All 14 point defects in crystals that contain gallium in the table were run through the unnamed code with r2SCAN+D3(BJ)-ATM to obtain their distance to the site's neighbours and substitution energy.

| crystal | crystal structure | defect | mean distance to neighbours (Å) | substitution energy (eV) |
|---|---|---|---|---|
| Ga2Mo2C | P6_3/mmc | Sn-doped, cell of 40 atoms | 2.921 | 0.28 |
| Ga4GeSb2Se | I-42m | Bi-doped, cell of 40 atoms | 2.675 | 0.55 |
| Ga2CuAgTe2Se2 | C2 | Sb-doped, cell of 40 atoms | 2.591 | 1.12 |
| SrGa2Au2 | Cmme | Al-doped, cell of 30 atoms | 2.569 | -0.16 |
| Ga5InAs6 | P3m1 | Zn-doped, cell of 48 atoms | 2.433 | 0.62 |
| GaAgSe2 | I-42d | Zn-doped, cell of 40 atoms | 2.432 | 0.70 |
| GaAs | zinc blende | Cu-doped, cell of 32 atoms | 2.353 | 2.00 |
| CaGa2O4 | spinel | Na-doped, cell of 28 atoms | 2.157 | 4.85 |
| Ti2GaC | P6_3/mmc | B-doped, cell of 32 atoms | 2.148 | 1.61 |
| Zn3Ga2Se6 | R3 | B-doped, cell of 33 atoms | 2.126 | 3.40 |
| InGaZnO4 | R3m | Ir-doped, cell of 28 atoms | 2.040 | 6.09 |
| Ga2O3 | C2/m | Zr-doped, cell of 30 atoms | 1.965 | -1.25 |
| GaInN2 | Cm | Si-doped, cell of 36 atoms | 1.800 | -0.45 |
| Al3Ga5N8 | P3m1 | Si-doped, cell of 48 atoms | 1.773 | 0.79 |

Knowing the distance to the site's neighbours of a crystal here says little about its substitution energy. The largest distance to the site's neighbours in the table belongs to Sn-doped Ga2Mo2C (2.921 Å), the smallest distance to the site's neighbours to Si-doped Al3Ga5N8 (1.773 Å). A pair worth recording: Na-doped CaGa2O4 and B-doped Ti2GaC, nearly matched in distance to the site's neighbours (2.157 Å, 2.148 Å) but clearly apart in substitution energy (4.85 eV, 1.61 eV). All defects are taken as neutral. Energies refer to atoms exchanged with the pure elements.